The following table covers 12 crystals that contain strontium and gives their mean nearest-neighbour distance, density and formation energy as calculated with PET-OMat-S in UPET.

| crystal | mean nearest-neighbour distance (Å) | density (g/cm³) | formation energy (eV/atom) |
|---|---|---|---|
| RbKBaSr5 (Amm2) | 4.313 | 2.4 | 0.11 |
| Sr2SmIn (Heusler) | 3.649 | 4.9 | 0.02 |
| SrCa5 (C2/m) | 3.932 | 1.8 | 0.01 |
| SrVBi2 (I4/mmm) | 3.116 | 7.6 | -0.19 |
| SrSn2PbSe6 (P4/mmm) | 2.866 | 5.6 | -0.39 |
| SrGaSi (Pmna) | 2.700 | 4.3 | -0.42 |
| SrRhGe3 (I4mm) | 2.635 | 6.6 | -0.58 |
| BaSrPd4As4 (Cmmm) | 2.748 | 7.5 | -0.75 |
| SrPd2As2 (I4/mmm) | 2.736 | 7.3 | -0.76 |
| Sr2CoWS6 (Fm-3m) | 2.545 | 4.8 | -0.86 |
| BaSrCaReS6 (I-4) | 2.560 | 4.3 | -1.21 |
| BaSr2S3 (P-3m1) | 3.078 | 3.8 | -2.12 |

RbKBaSr5 has the highest formation energy in the table, at 0.11 eV/atom, and BaSr2S3 the lowest, at -2.12 eV/atom. In general, where the mean nearest-neighbour distance is larger, the formation energy is higher too. One exception is BaSr2S3 compared with SrRhGe3. Its mean nearest-neighbour distance is larger (3.078 Å against 2.635 Å), while its formation energy is lower (-2.12 eV/atom against -0.58 eV/atom). SrVBi2 and BaSr2S3 agree closely in mean nearest-neighbour distance at 3.116 Å and 3.078 Å, but their formation energies of -0.19 eV/atom and -2.12 eV/atom are clearly apart.